Calculated change in volume per atom and distance to the site's neighbours of lead-doped crystals

Using SevenNet 0.13.0 with SevenNet-l3i5, change in volume per atom and distance to the site's neighbours were computed for 10 lead-doped crystals, and these values make up the table below.

```
crystal     crystal structure                      defect  change in volume (%)  mean distance to neighbours (Å)
AlInP2                    R3m  Pb-doped, cell of 28 atoms                 0.800                           2.6348
GaIn5N6                  P31m  Pb-doped, cell of 36 atoms                 0.990                           2.2727
CaSe                rock salt  Pb-doped, cell of 32 atoms                 1.058                           3.0603
ZrO2                   P2_1/c  Pb-doped, cell of 24 atoms                 1.551                           2.2506
Al5As3P2                  R3m  Pb-doped, cell of 40 atoms                 1.826                           2.6824
Na2PtH6                 Fm-3m  Pb-doped, cell of 36 atoms                 1.968                           2.7066
Al6GaAs7                  R3m  Pb-doped, cell of 42 atoms                 2.044                           2.7687
Al2InSbAs2               Imm2  Pb-doped, cell of 30 atoms                 2.525                           2.8657
Ga4Sb3P                 P-43m  Pb-doped, cell of 32 atoms                 2.872                           2.8838
GaAlN2                 Pmn2_1  Pb-doped, cell of 32 atoms                 3.256                           2.2221
```

The distance to the site's neighbours ranges from 2.2221 Å for Pb-doped GaAlN2 up to 3.0603 Å for Pb-doped CaSe. For this set, knowing distance to the site's neighbours tells us little about change in volume per atom.